For each of 10 crystals that contain tin, the file records the maximum zone-centre phonon frequency without LO shift, formation energy and transverse speed of sound as calculated with PET-OMat-S using UPET.

| crystal | structure | max. phonon at Γ, no LO shift (cm⁻¹) | formation energy (eV/atom) | transverse speed of sound (km/s) |
|---|---|---|---|---|
| Si3Sn2C | P3m1 | 680.9 | 0.36 | 3.063 |
| Fe5SnB2 | I4/mcm | 642.1 | -0.09 | 3.115 |
| Sn5C3 | Cm | 507.9 | 0.89 | 2.307 |
| Si11Sn | Cm | 498.7 | 0.05 | 4.450 |
| Si4Ge7Sn3 | R3m | 373.5 | 0.09 | 2.799 |
| LaRu3Sn2 | P6/mmm | 255.2 | -0.16 | 2.428 |
| Ge4SnPb | P3m1 | 239.4 | 0.14 | 2.055 |
| In2Ni3Sn2 | C2/m | 223.0 | -0.20 | 2.180 |
| CoCuSnBi | P3m1 | 210.9 | 0.08 | 1.894 |
| InCuSn | half-Heusler | 133.1 | -0.01 | 1.587 |

As a rule, though not without exception, a higher maximum zone-centre phonon frequency without LO shift is accompanied by a higher transverse speed of sound in this set. Si3Sn2C and Si11Sn go against this tendency. The maximum zone-centre phonon frequency without LO shift of Si3Sn2C is higher (680.9 cm⁻¹ compared with 498.7 cm⁻¹), but its transverse speed of sound, at 3.063 km/s, is lower than the 4.450 km/s of Si11Sn. Splitting the table, the 3 crystals that contain silicon average 517.7 cm⁻¹ in maximum zone-centre phonon frequency without LO shift, and the remainder 315.9 cm⁻¹. For Sn5C3 and Si11Sn, the maximum zone-centre phonon frequency without LO shift is much the same, 507.9 cm⁻¹ as against 498.7 cm⁻¹. The transverse speed of sound is not: 2.307 km/s for Sn5C3 and 4.450 km/s for Si11Sn.